Here we present minimum direct gap and ionisation energy for 8 films that contain silicon, all calculated with WC in SIESTA 5.4.2.

| crystal | crystal structure | film | minimum direct gap (eV) | ionisation energy (eV) |
|---|---|---|---|---|
| SnSiO4(010) | – | 10 Å, O at the surface | 1.10 | 7.1 |
| Si3Sn(100) | Pmn2_1 | 6.0 Å, H-capped | 1.38 | 4.8 |
| SiGe2Sn(11-20) | R3m | 6.2 Å, H-capped | 1.50 | 4.7 |
| Si3N4(0001) | P6_3/m | 5.9 Å | 2.19 | 6.2 |
| Si3H(111) | – | 10 Å, H-capped, H at the surface | 1.68 | 4.8 |
| SiGe(110) | zinc blende | 7.9 Å, H-capped | 1.25 | 4.6 |
| Y2Si3N4O3(100) | P-42_1m | 3.8 Å | 2.74 | 4.9 |
| Si7C(11-20) | P3m1 | 9.1 Å | 0.65 | 4.8 |

The minimum direct gap ranges from 0.65 eV for Si7C(11-20) to 2.74 eV for Y2Si3N4O3(100). We find no clear connection between the minimum direct gap and the ionisation energy in this set.